Crystals of space group P-31m that contain oxygen: calculated band gap and volume per atom

For 10 crystals of space group P-31m that contain oxygen, the band gap and volume per atom were calculated with PBEsol, using VASP. The results are given in the following table. The mean atomic mass required no calculation of the crystal and was obtained from the formula alone. With PBEsol, computed band gaps typically fall below the measured values.

| crystal | band gap (eV) | mean atomic mass (u) | volume per atom (Å³) |
|---|---|---|---|
| NiAs2O6 | 0.99 | 33.8 | 9.731 |
| PdAs2O6 | 0.00 | 39.1 | 10.525 |
| PtAs2O6 | 0.00 | 49.0 | 10.644 |
| Al5InAg6O12 | 1.35 | 45.4 | 11.504 |
| CaW2O6 | 0.00 | 56.0 | 12.881 |
| GeSb2O6 | 1.42 | 45.8 | 13.099 |
| Mo6O | 0.00 | 84.5 | 14.140 |
| Zr4Al2CO | 0.00 | 55.9 | 16.343 |
| Ge6O | 0.00 | 64.5 | 16.992 |
| Hf6O | 0.00 | 155.3 | 18.848 |

The volume per atom and the mean atomic mass tended to rise together: where the volume per atom was larger, the mean atomic mass was usually higher as well. An exception to this tendency was Al5InAg6O12: its volume per atom was larger than that of PtAs2O6 (11.504 Å³ against 10.644 Å³), yet its mean atomic mass was lower (45.4 u against 49.0 u).